Table of mean nearest-neighbour distance, energy above the bulk and layer spacing for sheets that contain antimony

I ran PBE+D3(BJ) calculations in the unnamed plane-wave code for 9 sheets that contain antimony and collected their mean nearest-neighbour distance, energy above the bulk and layer spacing in the table below.

```
crystal           form  mean nearest-neighbour distance (Å)  energy above the bulk (J/m²)  layer spacing (Å)
Sb4Te4SeS     2 layers                                 2.84                         0.417               9.92
Sb4Te3Se2S    2 layers                                 2.89                         0.427               9.71
BiSbTeSe2     3 layers                                 2.90                         0.431               9.64
Sb2Se3        2 layers                                 2.67                         0.549               5.96
BiSb3Te5Se    2 layers                                 2.97                         0.451               9.98
BiSb3Te3Se3   3 layers                                 2.93                         0.456               9.76
Bi2Sb4Te7Se2  2 layers                                 2.98                         0.437               9.98
BiSb5Te9      2 layers                                 3.03                         0.455              10.07
Bi2Sb2Te5S    2 layers                                 2.94                         0.406              10.04
```

I find the largest mean nearest-neighbour distance for BiSb5Te9, 3.03 Å, and the smallest mean nearest-neighbour distance for Sb2Se3, 2.67 Å. The data show a positive link between layer spacing and mean nearest-neighbour distance, although some crystals may not follow it. I find that Sb4Te4SeS and BiSbTeSe2 break the tendency. Sb4Te4SeS has the larger layer spacing (9.92 Å to 9.64 Å), while its mean nearest-neighbour distance, 2.84 Å, is smaller than that of BiSbTeSe2, 2.90 Å.